For each of 12 crystals of three elements, the file records the bulk modulus, Grüneisen parameter, shear modulus and volume per atom as calculated with PBEsol using VASP 6.6.1.

| crystal | structure | bulk modulus (GPa) | Grüneisen parameter at 300 K | shear modulus (GPa) | volume per atom (Å³) |
|---|---|---|---|---|---|
| MgZnCu2 | Heusler | 103.08 | 2.271 | 38 | 13.45 |
| TiTaRh6 | Fm-3m | 277.62 | 2.211 | 161 | 13.98 |
| MgNiAs | half-Heusler | 102.70 | 1.910 | 43 | 15.61 |
| ScZrRu2 | P4/mmm | 182.11 | 1.689 | 82 | 16.37 |
| K2HF | P4/mmm | 23.04 | 1.517 | 15 | 19.88 |
| Sr2SeS | P4/mmm | 48.94 | 1.489 | 32 | 28.30 |
| TiNb2B6 | R-3m | 292.44 | 1.487 | 243 | 8.86 |
| ZrHf2B6 | R-3m | 260.64 | 1.353 | 249 | 9.85 |
| Si3GeO8 | Cmmm | 277.84 | 1.218 | 188 | 8.24 |
| BaLiSb | P6_3/mmc | 33.05 | 1.064 | 25 | 30.73 |
| NbCu3Se4 | P-43m | 39.68 | 0.791 | 25 | 21.88 |
| LaVO4 | I4_1/amd | 116.55 | 0.527 | 35 | 14.93 |

On the whole, shear modulus and bulk modulus rise together: where the shear modulus is higher, the bulk modulus tends to be higher as well. One counter-example is MgNiAs, whose shear modulus of 43 GPa is higher than the 35 GPa of LaVO4. Even so, its bulk modulus is lower, at 102.70 GPa compared with 116.55 GPa.